For 10 crystals that contain lithium, the elastic constant C33 and transverse speed of sound were calculated with PBEsol, using the unnamed code. The values are collected below. Whether every crystal listed here can actually be made is not something these calculations tell us. Some are known only on paper.

| crystal | C33 (GPa) | transverse speed of sound (km/s) |
|---|---|---|
| Li2HgPbTe4 (I-42m) | 28.8 | 1.07 |
| Cs2LiGaH6 (P-3m1) | 67.4 | 1.97 |
| CaLiGa (P-6m2) | 35.1 | 2.17 |
| KLiO (I4/mmm) | 55.8 | 2.37 |
| Li4AsH (I4_1/a) | 71.8 | 2.38 |
| LiLaSi (P6_3/mmc) | 84.0 | 3.15 |
| LiNi8 (I4/mmm) | 267.1 | 3.31 |
| Sr3LiAsO6 (R-3c) | 195.2 | 3.39 |
| Li5MoAs2N (P4/mmm) | 293.6 | 3.60 |
| LiCuO2 (R-3m) | 186.9 | 3.77 |

The transverse speed of sound ranges from 1.07 km/s for Li2HgPbTe4 up to 3.77 km/s for LiCuO2. The elastic constant C33 and the transverse speed of sound tend to go together. A higher elastic constant C33 usually comes with a higher transverse speed of sound. LiNi8 and LiCuO2 go the other way. Although the elastic constant C33 of LiNi8 is higher (267.1 GPa versus 186.9 GPa), its transverse speed of sound of 3.31 km/s is lower than the 3.77 km/s found for LiCuO2.